What follows is a table of 9 crystals of two elements together with their Fermi velocity, product of resistivity and mean free path and basal-plane Drude plasma energy. The values are not measured but calculated, using PBEsol as implemented in FLEUR MaX-R8.1. It should be said that the structures were not relaxed in these calculations but had been relaxed beforehand with PBE. The column of mean atomic masses is derived from the formulae and does not depend on the calculations.

```
crystal,structure,mean Fermi velocity (×10⁵ m/s),resistivity × mean free path (×10⁻¹⁶ Ω m²),basal-plane Drude plasma energy (eV),mean atomic mass (u)
ZrH2,I4/mmm,4.170,19.6,3.550,31.1
HfH2,I4/mmm,4.768,19.0,3.880,60.2
AuPt,P4/mmm,4.730,7.6,6.866,196.0
AlAg,WC type,9.978,12.1,6.895,67.4
NbRh,P4/mmm,5.907,5.8,7.408,97.9
NbIr,P4/mmm,6.076,5.9,7.740,142.6
LiPt,WC type,8.530,9.9,7.865,101.0
IrRu,WC type,5.121,5.1,7.957,146.6
AgAu,P4/mmm,12.099,9.5,8.420,152.4
```

Among these crystals the basal-plane Drude plasma energy is highest for AgAu, at 8.420 eV, and lowest for ZrH2, at 3.550 eV. Comparing the Fermi velocity with the basal-plane Drude plasma energy, one finds that the two mostly rise together, a higher Fermi velocity going with a higher basal-plane Drude plasma energy in most of the table. A departure from this tendency is seen for AlAg and IrRu. Of the two, AlAg has the higher Fermi velocity, 9.978 ×10⁵ m/s compared with 5.121 ×10⁵ m/s, whereas its basal-plane Drude plasma energy, 6.895 eV, is lower than the 7.957 eV of IrRu. A similar Fermi velocity does not imply a similar basal-plane Drude plasma energy, as HfH2 and AuPt show: their Fermi velocities of 4.768 ×10⁵ m/s and 4.730 ×10⁵ m/s nearly coincide, while their basal-plane Drude plasma energies are 3.880 eV and 6.866 eV.